### Band gap, mean nearest-neighbour distance and density across a set of crystals of space group Cm

The following table summarises calculated band gap, mean nearest-neighbour distance and density for 6 crystals of space group Cm, obtained with r2SCAN in the unnamed code.

```
crystal     band gap (eV)  mean nearest-neighbour distance (Å)  density (g/cm³)
GeSiC2               2.49                               1.9064              4.7
SiGe3C4              2.31                               1.9300              5.3
Al6Sb3As2P           1.06                               2.4900              3.8
ZrTiN2               0.00                               2.1610              6.4
Ga6Sb3As2P           0.00                               2.4780              5.3
In6Sb3As2P           0.00                               2.6692              5.5
```

The 3 crystals that contain antimony have a mean band gap of 0.35 eV, while the mean for the remaining crystals is 1.60 eV. Sorting the crystals by band gap reveals a general tendency for the mean nearest-neighbour distance to be smaller where the band gap is larger. The trend does not hold for every pair. For Al6Sb3As2P the band gap is 1.06 eV, larger than the 0.00 eV of ZrTiN2, but the mean nearest-neighbour distance of Al6Sb3As2P is 2.4900 Å, which is larger than the 2.1610 Å found for ZrTiN2.